**A comparison of density of states near the Fermi level, outward shift of the neighbours and defect formation energy among point defects in crystals that contain platinum**

The table below lists the density of states near the Fermi level, outward shift of the neighbours and defect formation energy of 6 point defects in crystals that contain platinum, calculated with PBE in Quantum ESPRESSO.

```
crystal  crystal structure                                                                  defect  DOS within 0.4 eV of the Fermi level (states/eV per atom)  mean outward shift of neighbours (Å)  defect formation energy (eV)
NaLiPt4              F-43m                                     Pt-on-Li antisite, cell of 24 atoms                                                       0.59                                 −0.02                         2.692
PtW                 P4/mmm                                            Pt vacancy, cell of 31 atoms                                                       0.73                                 −0.06                         2.455
PdPtSi        half-Heusler                                            Pt vacancy, cell of 23 atoms                                                       0.42                                  0.02                         1.980
Pt2Rh            CdI2 type  Pt vacancy, +1.5% biaxial strain in the (0001) plane, cell of 26 atoms                                                       1.61                                 −0.06                         1.094
MnPt                P4/mmm                                            Mn vacancy, cell of 31 atoms                                                       0.57                                 −0.02                         1.006
CuPt                  R-3m                                     Cu-on-Pt antisite, cell of 32 atoms                                                       0.52                                 −0.03                        −0.085
```

On the whole, the larger the outward shift of the neighbours, the lower the density of states near the Fermi level. The trend has exceptions. The Pt-on-Li antisite in NaLiPt4 has a larger outward shift of the neighbours than the Cu-on-Pt antisite in CuPt (−0.02 Å against −0.03 Å), yet its density of states near the Fermi level, 0.59 states/eV per atom, is higher than that of the Cu-on-Pt antisite in CuPt, 0.52 states/eV per atom.